Minimum direct gaps for a set of crystals of space group R-3c

This table gives calculated values of the minimum direct gaps for 9 crystals of space group R-3c. The calculations used HSE06@PBE as implemented in GPAW 26.7.0. Before these calculations, the structures were relaxed with a different method, LDA. The mean atomic mass requires no calculation beyond the formula, so it is not a computed result.

```
crystal    mean atomic mass (u)  minimum direct gap (eV)
Sr3W2O9                    55.3                     5.12
LiBiO3                     52.8                     1.94
Sr3MgPtO6                  52.6                     4.62
Sr3Te2O9                   47.3                     4.15
LiTaO3                     47.2                     5.35
LaAlO3                     42.8                     5.88
LiNbO3                     29.6                     4.68
Al2O3                      20.4                     8.28
LiNO3                      13.8                     5.75
```

- Crystals with a larger minimum direct gap tend to have a lower mean atomic mass.
- One counterexample is Sr3W2O9, whose minimum direct gap of 5.12 eV is larger than that of Sr3Te2O9 (4.15 eV), although its mean atomic mass, 55.3 u, is higher than the 47.3 u of Sr3Te2O9.
- For Sr3MgPtO6 the minimum direct gap is 4.62 eV and for LiNbO3 it is 4.68 eV, almost the same. Their mean atomic mass, at 52.6 u and 29.6 u, is clearly different.
- The minimum direct gap ranges from 1.94 eV for LiBiO3 to 8.28 eV for Al2O3.